Calculated densities of states near the Fermi level of crystals of space group C2/m

The table collects the calculated densities of states near the Fermi level of 20 crystals of space group C2/m, obtained with LDA as implemented in VASP. Prior to these calculations, the structures were relaxed with PBEsol. The mean atomic mass listed in the table is obtained from the formula alone, not from the calculations.

\begin{tabular}{lrr}
\hline
crystal & DOS within 0.2 eV of the Fermi level (states/eV per atom) & mean atomic mass (u) \\
\hline
Ni3Sn4 & 0.41 & 93 \\
Ta4Nb2N3 & 0.37 & 106 \\
MnFe2Co & 1.69 & 56 \\
Al2Cu3 & 0.20 & 49 \\
NbVGa6 & 0.24 & 70 \\
Pt4SiGe & 0.25 & 147 \\
Ti2Ta4N3 & 0.32 & 96 \\
Cr2NiS4 & 0.63 & 42 \\
WMoSi4 & 0.09 & 65 \\
Ta4Ru2N3 & 0.60 & 108 \\
Ti2Mo3 & 1.03 & 77 \\
FeCoPt & 1.10 & 103 \\
Ti2SiGe & 0.52 & 49 \\
ZrW3N4 & 0.49 & 87 \\
Fe4Ni3 & 1.29 & 57 \\
PdPt4 & 1.82 & 177 \\
MgPb & 0.43 & 116 \\
Ti4CN3 & 0.36 & 31 \\
CsBa & 1.45 & 135 \\
Fe3Ni & 1.69 & 57 \\
\hline
\end{tabular}

A clear correlation between mean atomic mass and density of states near the Fermi level is not found in the present data. The highest density of states near the Fermi level in the table is found for PdPt4 (1.82 states/eV per atom), and the lowest density of states near the Fermi level for WMoSi4 (0.09 states/eV per atom). A mean density of states near the Fermi level of 1.44 states/eV per atom is obtained for the 4 crystals that contain iron, and one of 0.58 states/eV per atom for the rest.